Calculations with VASP at the LAK level have now been completed for 10 crystals that contain oxygen, and the table gives their degree of spin polarisation near the Fermi level and density.

| crystal | degree of spin polarisation (%) | density (g/cm³) |
|---|---|---|
| Ba2CoMoO6 (Fm-3m) | 100.00 | 6.5 |
| NdRuO3 (cubic perovskite) | 47.32 | 7.6 |
| TaVO4 (I-4m2) | 99.70 | 6.6 |
| Sr2HfFeO6 (Fm-3m) | 100.00 | 6.8 |
| MoO2 (rutile) | 100.00 | 6.0 |
| CrSO6 (P4/mmm) | 1.48 | 3.4 |
| SrCaRu2O6 (Fm-3m) | 69.18 | 5.7 |
| LaFeO3 (cubic perovskite) | 14.90 | 6.5 |
| CaY2CrO6 (R-3) | 100.00 | 4.7 |
| SmO (rock salt) | 86.59 | 8.2 |

In this table, density and degree of spin polarisation near the Fermi level show no clear relation to each other. Close in density, at 6.6 g/cm³ and 6.5 g/cm³, TaVO4 and LaFeO3 still lie well apart in degree of spin polarisation near the Fermi level, with 99.70 % and 14.90 %.